### Crystals that contain phosphorus: volume per atom and formation energy

For 8 crystals that contain phosphorus, the volume per atom and formation energy given below were obtained from PET-OMAD-S calculations carried out in UPET 0.3.1. Of the quantities in the table, the mean atomic mass alone is fixed by the formula and is not a calculated result.

```
crystal     structure  volume per atom (Å³)  formation energy (eV/atom)  mean atomic mass (u)
Al2PN            R-3m                11.826                     −0.5573                 24.74
SrCaZn4P4        C2/m                19.215                     −0.7082                 51.31
Al3Sb2P        I4/mmm                20.754                     −0.0380                 59.24
Al4SbAs2P        Pmm2                23.599                     −0.3669                 51.31
ZrWPBr           Pmm2                23.868                     −0.4386                 96.49
Al2In2As3P        R3m                24.782                     −0.3063                 67.42
In4As3P          Pmm2                27.512                     −0.1968                 89.38
CsSnP          P6_3mc                32.414                     −0.3559                 94.20
```

The volume per atom ranges from 11.826 Å³ for Al2PN to 32.414 Å³ for CsSnP. Mean atomic mass and volume per atom are positively correlated in this set: crystals whose mean atomic mass is higher mostly have a larger volume per atom. This does not apply to every pair. ZrWPBr has a higher mean atomic mass than In4As3P (96.49 u and 89.38 u) and nevertheless a smaller volume per atom (23.868 Å³ and 27.512 Å³).